### Computed mean nearest-neighbour distance and formation energy of crystals of space group I4mm

Here we have 9 crystals of space group I4mm. Their mean nearest-neighbour distance and formation energy were computed with LDA, using SIESTA 5.4.2.

```
crystal    mean nearest-neighbour distance (Å)  formation energy (eV/atom)
SnPb3O4                                   2.25                       -1.38
TaNbO5                                    1.89                       -2.95
MgSn7O8                                   2.18                       -1.67
TaVS5                                     2.20                       -0.55
BaAg2AsP                                  2.69                       -0.52
Sr3PbO4                                   2.37                       -2.59
CuSn7O8                                   2.17                       -1.42
Ba4BiSb                                   3.51                       -0.96
HfTiPb2O6                                 2.07                       -2.86
```

At one end of the mean nearest-neighbour distance range we find Ba4BiSb with 3.51 Å, and at the other end TaNbO5 with 1.89 Å. The formation energy and the mean nearest-neighbour distance tend to go up together: where the formation energy is higher, the mean nearest-neighbour distance is mostly larger as well. The tendency does not hold for TaVS5 and Sr3PbO4. The formation energy is -0.55 eV/atom for TaVS5 and -2.59 eV/atom for Sr3PbO4, while the mean nearest-neighbour distance is 2.20 Å and 2.37 Å respectively, so the mean nearest-neighbour distance of TaVS5 is smaller.